This memo reports the defect formation energy, outward shift of the neighbours and maximum shift of a host atom of 7 point defects in crystals that contain nitrogen. All values were calculated with PBE using VASP.

```
crystal    crystal structure                                                                defect  defect formation energy (eV)  mean outward shift of neighbours (Å)  max. shift of a host atom (Å)
TaNbN2                    Cm                     Ta-on-Nb antisite (site 2 of 2), cell of 24 atoms                          0.05                                   0.0                           0.01
TaMo2N3                 Pmm2                                   Mo-on-Ta antisite, cell of 24 atoms                          1.61                                   0.0                           0.03
ZrNbN2                 P-6m2                                   Zr-on-Nb antisite, cell of 36 atoms                         −1.13                                   0.0                           0.05
TiN                   I4/mmm  N vacancy, +3.6% biaxial strain in the (001) plane, cell of 31 atoms                         −0.98                                   0.1                           0.14
ScInN2                  R-3m                                          Sc vacancy, cell of 27 atoms                          8.50                                   0.2                           0.18
Ti2BrN2Cl                  –                     Ti vacancy (site 2 of 2), sheet, cell of 23 atoms                         11.14                                   0.1                           0.21
Al2GaN3                 P3m1                            Al vacancy (site 1 of 4), cell of 47 atoms                          8.74                                   0.2                           0.23
```

At 0.23 Å, the maximum shift of a host atom of the Al vacancy in Al2GaN3 is the largest in this set. That of the Ta-on-Nb antisite in TaNbN2, at 0.01 Å, is the smallest. In general, crystals with a larger maximum shift of a host atom also have a larger outward shift of the neighbours, although the relation is not strict. This does not hold for the Ti vacancy in Ti2BrN2Cl and the Sc vacancy in ScInN2. The maximum shift of a host atom is 0.21 Å for the Ti vacancy in Ti2BrN2Cl and 0.18 Å for the Sc vacancy in ScInN2, whereas the outward shift of the neighbours is 0.1 Å for the Ti vacancy in Ti2BrN2Cl and 0.2 Å for the Sc vacancy in ScInN2, so that the outward shift of the neighbours of the Ti vacancy in Ti2BrN2Cl is smaller.

All defects considered are neutral. Their energies are given for atoms exchanged with the pure elements.